## Electron affinity, band gap, mean nearest-neighbour distance and surface energy in a set of films with (11-20) faces

In this example we look at 9 films with (11-20) faces. For each of them the table gives the electron affinity, band gap, mean nearest-neighbour distance and surface energy, all calculated with HSE06 using the unnamed plane-wave code.

| crystal | crystal structure | film | electron affinity (eV) | band gap (eV) | mean nearest-neighbour distance (Å) | surface energy (J/m²) |
|---|---|---|---|---|---|---|
| Pb5Te3Se2(11-20) | R-3m | 6.7 Å | 4.145 | 0.55 | 2.8940 | 0.430 |
| Mg3N2(11-20) | R-3c | 5.4 Å | 2.198 | 1.02 | 2.0119 | 1.605 |
| In2O3(11-20) | R-3c | 8.3 Å | 5.436 | 2.09 | 2.0839 | 1.363 |
| MgTe(11-20) | NiAs type | 6.3 Å | 4.251 | 1.67 | 2.7961 | 0.488 |
| SrTa2O6(11-20) | P-31m | 10.6 Å | 2.785 | 5.88 | 1.9711 | 0.913 |
| ZnSe(11-20) | R3m | 8.0 Å | 3.397 | 3.02 | 2.4052 | 0.330 |
| CoAs2O6(11-20) | P-31m | 4.8 Å | 5.104 | 3.48 | 1.7552 | 1.127 |
| CaCu2S2(11-20) | P-3m1 | 15.4 Å | 2.363 | 2.28 | 2.4368 | 0.609 |
| Y2ZnNiO6(11-20) | R-3 | 5.4 Å | 5.303 | 2.00 | 1.9226 | 1.082 |

If we sort the table by mean nearest-neighbour distance, Pb5Te3Se2(11-20) comes out on top with 2.8940 Å, and CoAs2O6(11-20) sits at the bottom with 1.7552 Å. There is a clear inverse trend between the surface energy and the mean nearest-neighbour distance. On the whole, the crystals with a higher surface energy show a smaller mean nearest-neighbour distance. An exception can be found in Mg3N2(11-20) and CoAs2O6(11-20). With 1.605 J/m², Mg3N2(11-20) has a higher surface energy than CoAs2O6(11-20) with 1.127 J/m², yet its mean nearest-neighbour distance (2.0119 Å) is larger than the mean nearest-neighbour distance of CoAs2O6(11-20) (1.7552 Å).